Mean nearest-neighbour distance and density of crystals of space group Pmn2_1 that contain oxygen

For 10 crystals of space group Pmn2_1 that contain oxygen we calculated the mean nearest-neighbour distance and density with PET-MAD-S 1.6, using UPET 0.3.1, and the results are collected in the following table. Note for the mean atomic mass: it comes from the formula alone, not from the calculations.

```
crystal  mean nearest-neighbour distance (Å)  density (g/cm³)  mean atomic mass (u)
HfMoO5                                  1.88            5.882                 50.63
InHO2                                   1.43            6.141                 36.96
GaHO2                                   1.38            5.403                 25.68
AlHO2                                   1.36            3.524                 15.00
NbMoO4                                  1.97            6.146                 42.14
TaNbO5                                  1.87            6.041                 50.55
TiNbO4                                  1.97            5.115                 34.13
SiGeO4                                  1.81            5.332                 27.45
HfWO4                                   2.00            9.891                 71.05
NbWO4                                   1.98            8.300                 56.79
```

As a rule of thumb for this table, the density is higher in crystals whose mean atomic mass is higher. The tendency does not hold everywhere. Compare HfMoO5 and InHO2: the mean atomic mass is 50.63 u for HfMoO5 and 36.96 u for InHO2, while the density is 5.882 g/cm³ for HfMoO5 and 6.141 g/cm³ for InHO2, so the density of HfMoO5 is lower.

The lower density of HfMoO5 compared with InHO2 comes from the space its atoms occupy. Its volume per atom is 14.3 Å³, against 10.0 Å³ for InHO2, and since density is the mean atomic mass over the volume per atom, this outweighs the heavier atoms of HfMoO5. If we split the table, the 3 crystals that contain hydrogen come to a mean density of 5.023 g/cm³, compared with 6.672 g/cm³ for the others.